**Results for point defects in crystals that contain silicon: maximum atomic spin moment and maximum gap near the Fermi level**

Listed below are the maximum atomic spin moment and maximum gap near the Fermi level of 6 point defects in crystals that contain silicon, each computed at the rev-vdW-DF2 level with VASP.

```
crystal,crystal structure,defect,max. spin moment of an atom (μB),max. gap near the Fermi level (eV)
CrSiTe3,R-3,"Sb-doped, cell of 30 atoms",3.0,0.2
SiGeO4,P-4m2,"Si vacancy, cell of 23 atoms",0.8,1.1
SiO2,I4/mcm,"Si vacancy, cell of 23 atoms",0.7,4.1
SiSe2,Ibam,"As-doped, cell of 36 atoms",0.3,0.8
SiSn2S4,P2_1/c,"Au-doped, cell of 28 atoms",0.2,1.0
GeSiC2,P-6m2,"Bi-doped, cell of 36 atoms",0.1,0.8
```

The data gave no indication that the maximum gap near the Fermi level and the maximum atomic spin moment were related. Among these crystals, the maximum atomic spin moment reached its maximum of 3.0 μB for Sb-doped CrSiTe3 and its minimum of 0.1 μB for Bi-doped GeSiC2.